Elastic constant C44, band gap and elastic constant C11 of crystals that contain calcium

The following table collects calculated elastic constant C44, band gap and elastic constant C11 for 6 crystals that contain calcium. We obtain them with r2SCAN in VASP 6.6.1.

| crystal | C44 (GPa) | band gap (eV) | C11 (GPa) |
|---|---|---|---|
| CaIn (CsCl type) | 39.78 | 0.00 | 54 |
| Ca3PbO (Pm-3m) | 54.89 | 0.20 | 115 |
| CaNi2 (cubic Laves) | 49.88 | 0.00 | 149 |
| CaF2 (fluorite) | 36.79 | 7.98 | 171 |
| SrCaO2 (P4/mmm) | 64.42 | 3.83 | 192 |
| CaSnO3 (R-3) | 61.23 | 3.75 | 254 |

As a rule, the elastic constant C11 is higher where the band gap is larger. CaF2 runs against this tendency: its band gap is larger than that of CaSnO3 (7.98 eV against 3.75 eV), yet its elastic constant C11 is lower (171 GPa against 254 GPa).